## Results for crystals that contain titanium: minimum direct gaps

For 9 crystals that contain titanium, we calculated minimum direct gaps with BLYP as implemented in VASP, and the results are collected below. The structures used here had already been relaxed with PBEsol. Unlike the other columns, the mean atomic mass needs no calculation, since the formula fixes it.

```
crystal    structure  mean atomic mass (u)  minimum direct gap (eV)
MgTiO3           R-3                  24.0                     3.60
ZrHfTi2O8       Pmm2                  41.1                     2.42
MgTiGaIr       F-43m                  83.5                     1.14
SrTiGaIr       F-43m                  99.4                     0.78
Ba2ZrTiO6       P4mm                  51.0                     2.53
ZrTiO4         I-4m2                  33.8                     2.55
TiSi3O8         P3m1                  21.7                     4.37
TiZnGaIr       F-43m                  93.8                     0.52
Sr2TiGeO6      P-3m1                  39.2                     2.44
```

As a rule, crystals with a higher mean atomic mass here have a smaller minimum direct gap, though not every pair follows it. Look at SrTiGaIr and TiZnGaIr to see that the rule is not strict: SrTiGaIr has a higher mean atomic mass (99.4 u against 93.8 u), but a larger minimum direct gap (0.78 eV against 0.52 eV). Looking at the minimum direct gap, TiSi3O8 sits at the top with 4.37 eV, while TiZnGaIr is at the bottom with 0.52 eV. Averaged over the 6 crystals that contain oxygen, the minimum direct gap is 2.98 eV, compared with 0.81 eV for the rest.